Calculated values of distance to the site's neighbours, gap between filled and empty levels and change in volume per atom for 16 lutetium-doped crystals that contain oxygen are given below. All runs used r2SCAN in the unnamed code.

```
crystal,crystal structure,defect,mean distance to neighbours (Å),gap between filled and empty levels (eV),change in volume (%)
MgO2,Pa-3,"Lu-doped, cell of 48 atoms",2.20,0.000,2.50
TiO2,I4_1/amd,"Lu-doped, cell of 30 atoms",2.15,0.000,3.75
SrTiO3,I4/mcm,"Lu-doped, cell of 40 atoms",2.66,0.000,-1.12
WO3,P4/nmm,"Lu-doped, cell of 32 atoms",2.11,0.000,4.69
Sr2ScBiO6,R-3,"Lu-doped, cell of 40 atoms",2.29,0.000,0.71
Sr3V2O8,R-3m,"Lu-doped, cell of 26 atoms",2.64,0.000,-2.44
Ba3MoO6,C2/m,"Lu-doped, cell of 40 atoms",2.24,0.000,-2.78
SrWO4,I4_1/a,"Lu-doped, cell of 24 atoms",2.37,0.089,-6.20
LiNbO3,R3c,"Lu-doped, cell of 40 atoms",2.18,0.639,2.52
MoO3,P2_1/c,"Lu-doped, cell of 32 atoms",2.15,0.663,6.15
SrSc2O4,Cmcm,"Lu-doped, cell of 42 atoms",2.22,3.269,1.02
La2O3,Ia-3,"Lu-doped, cell of 40 atoms",2.29,3.659,-1.66
ScSbO4,I-4,"Lu-doped, cell of 48 atoms",2.06,4.268,1.38
LaY3O6,P3m1,"Lu-doped, cell of 40 atoms",2.18,4.516,-0.35
Y2O3,C2/m,"Lu-doped, cell of 30 atoms",2.34,4.572,-0.57
YTaO4,C2/c,"Lu-doped, cell of 24 atoms",2.33,4.648,-0.88
```

The mean gap between filled and empty levels was 4.579 eV among the 3 crystals that contain yttrium and 0.968 eV among the rest. The change in volume per atom and the gap between filled and empty levels did not follow each other in any clear way here.